Below are the mean nearest-neighbour distance and surface energy of 9 films that contain titanium. The values are results of MACE-MPA-0 calculations carried out with MACE.

| crystal | crystal structure | film | mean nearest-neighbour distance (Å) | surface energy (J/m²) |
|---|---|---|---|---|
| TiSb2(101) | I4/mcm | 8.8 Å | 2.8082 | 0.798 |
| TiNbRu2(110) | P4/mmm | 8.7 Å | 2.6409 | 2.216 |
| SrTiNi2Sb2(11-20) | R3m | 8.6 Å | 2.5211 | 1.039 |
| TiCoCu2(110) | P4mm | 6.4 Å | 2.4240 | 1.588 |
| Ti2CN(110) | P4/mmm | 8.5 Å | 2.0857 | 1.965 |
| Sr2TiSnO6(100) | I4/m | 8.4 Å | 2.0588 | 1.010 |
| LiTiO2(100) | I4_1/amd | 10.2 Å | 2.0187 | 0.644 |
| Ti2CrN3(10-10) | P-3m1 | 5.1 Å | 1.9139 | 2.378 |
| TiRuO4(001) | P2_1/c | 4.9 Å | 1.8661 | 0.975 |

The mean nearest-neighbour distance is largest for TiSb2(101) (2.8082 Å) and smallest for TiRuO4(001) (1.8661 Å). A clear trend of the surface energy with the mean nearest-neighbour distance is not found for these crystals. For Ti2CN(110) and Sr2TiSnO6(100), the mean nearest-neighbour distance is nearly the same (2.0857 Å, 2.0588 Å), whereas the surface energy is 1.965 J/m² for Ti2CN(110) and 1.010 J/m² for Sr2TiSnO6(100).